Calculated with PBE in VASP 6.6.1, the volume per atom and effective hole mass of 9 crystals of space group Amm2 that contain nitrogen are summarized in the following table. From the formula alone, the mean atomic mass is fixed, so it is not a computed result.

<table>
<tr><th>crystal</th><th>mean atomic mass (u)</th><th>volume per atom (Å³)</th><th>hole mass (mₑ)</th></tr>
<tr><td>SnPN3</td><td>38.3</td><td>14.078</td><td>0.88</td></tr>
<tr><td>GePN3</td><td>29.1</td><td>12.068</td><td>0.85</td></tr>
<tr><td>SiPN3</td><td>20.2</td><td>11.019</td><td>0.74</td></tr>
<tr><td>Sc2Ga3InN6</td><td>41.5</td><td>11.045</td><td>0.69</td></tr>
<tr><td>Sc2Al2GaInN6</td><td>34.4</td><td>10.640</td><td>0.61</td></tr>
<tr><td>Sc2Al3InN6</td><td>30.8</td><td>10.429</td><td>0.58</td></tr>
<tr><td>Sc6AlIn3N10</td><td>39.1</td><td>11.770</td><td>0.55</td></tr>
<tr><td>Ga3InN4</td><td>47.5</td><td>12.816</td><td>0.23</td></tr>
<tr><td>SnH5CI3N2</td><td>45.4</td><td>22.309</td><td>0.13</td></tr>
</table>

SnPN3 shows the largest effective hole mass in the set, 0.88 mₑ, and SnH5CI3N2 the smallest, 0.13 mₑ. Across the table, effective hole mass and mean atomic mass broadly move in opposite directions. For SnPN3 and SiPN3, the trend does not hold: the effective hole mass is 0.88 mₑ for SnPN3 and 0.74 mₑ for SiPN3, whereas the mean atomic mass is 38.3 u and 20.2 u, respectively, so the mean atomic mass of SnPN3 is higher. Nor does the tendency hold for Sc2Ga3InN6 and Sc2Al3InN6. Here the effective hole mass of Sc2Ga3InN6, 0.69 mₑ, is larger than the 0.58 mₑ of Sc2Al3InN6, but the corresponding mean atomic mass values are 41.5 u and 30.8 u, so the mean atomic mass of Sc2Ga3InN6 is higher. Of the crystals in the table, 3 contain phosphorus. Their mean effective hole mass is 0.82 mₑ, whereas that of the others is 0.46 mₑ.